Calculated maximum zone-centre phonon frequency without LO shift, bulk modulus, minimum optical phonon frequency and density for crystals that contain platinum

The table below lists the maximum zone-centre phonon frequency without LO shift, bulk modulus, minimum optical phonon frequency and density of 11 crystals that contain platinum, all of which I calculated with PET-OMat-S in UPET 0.3.1.

```
crystal         structure  max. phonon at Γ, no LO shift (cm⁻¹)  bulk modulus (GPa)  min. optical phonon at Γ (cm⁻¹)  density (g/cm³)
Li2Zn4NiPt           R-3m                                   386                95.5                             73.4              8.2
Al8Ag2PtRu             C2                                   318               105.7                             49.5              6.0
Pt4GeS5              R-3m                                   254               113.7                           -111.1             10.2
PdPtSi2            Pmn2_1                                   395               157.5                             45.1              9.8
CoPd3Pt4Si8            Pm                                   404               163.0                             30.7              9.7
Al2GaCo2Pt           Cmmm                                   366               172.7                            119.4              9.4
Ag2PtIr3             P4mm                                   193               192.5                             60.1             17.5
AlNi6Pt            P4/mmm                                   322               194.7                            124.0             10.2
PtIrGe       half-Heusler                                   234               199.5                            153.9             15.5
CoNi9Pt2             Cmmm                                   265               202.9                             82.8             11.6
Pt5Ir4             I4/mmm                                   165               265.5                             93.5             21.3
```

On the whole, the density is higher where the bulk modulus is higher. The tendency does not hold for Al2GaCo2Pt and Pt4GeS5: with 172.7 GPa the bulk modulus of Al2GaCo2Pt is higher than the 113.7 GPa of Pt4GeS5, while the density of Al2GaCo2Pt, 9.4 g/cm³, is lower than that of Pt4GeS5, 10.2 g/cm³.

A negative entry in the phonon table is not a true negative frequency but an imaginary one, and it tells me that the structure cannot be stable in this form.